# Crystals of space group Cmmm that contain nitrogen and their calculated Poisson's ratio, Debye temperature and formation energy

The Poisson's ratio, Debye temperature and formation energy of the 13 crystals of space group Cmmm that contain nitrogen in the following table are calculated values, obtained with PET-MAD-S 1.6 as implemented in UPET 0.3.1.

\begin{tabular}{lrrr}
\hline
crystal & Poisson's ratio & elastic Debye temperature (K) & formation energy (eV/atom) \\
\hline
HfTa2NbN4 & 0.3453 & 394.78 & -1.26 \\
Hf3MoN4 & 0.3182 & 420.37 & -1.53 \\
ZrHf2NbN4 & 0.2930 & 470.23 & -1.74 \\
Ti2TaNbN4 & 0.3052 & 567.70 & -1.55 \\
Nb4CN3 & 0.3035 & 572.98 & -1.08 \\
Ti2NbMoN4 & 0.3228 & 607.03 & -1.33 \\
Nb2V2CN3 & 0.3136 & 634.80 & -1.03 \\
YSc4GaN6 & 0.1982 & 766.39 & -1.76 \\
Sc5InN6 & 0.1912 & 785.36 & -1.84 \\
Sc7InN8 & 0.1902 & 809.01 & -1.94 \\
YSc5N6 & 0.1694 & 832.45 & -2.14 \\
Si4CN3 & 0.2879 & 847.21 & 0.31 \\
Ti3CN2 & 0.2275 & 876.39 & -1.71 \\
\hline
\end{tabular}

The formation energy ranges from -2.14 eV/atom for YSc5N6 up to 0.31 eV/atom for Si4CN3. In general, a higher formation energy goes along with a higher Poisson's ratio in this set.

This is not without exceptions. Si4CN3, whose formation energy of 0.31 eV/atom is higher than that of Hf3MoN4 (-1.53 eV/atom), has a Poisson's ratio of 0.2879, which is lower than the 0.3182 of Hf3MoN4. ZrHf2NbN4 and YSc4GaN6 have nearly the same formation energy, -1.74 eV/atom and -1.76 eV/atom, but clearly different values of the Poisson's ratio, 0.2930 and 0.1982. Averaged over the 4 entries that contain carbon, the formation energy is -0.88 eV/atom, compared with -1.68 eV/atom for the rest.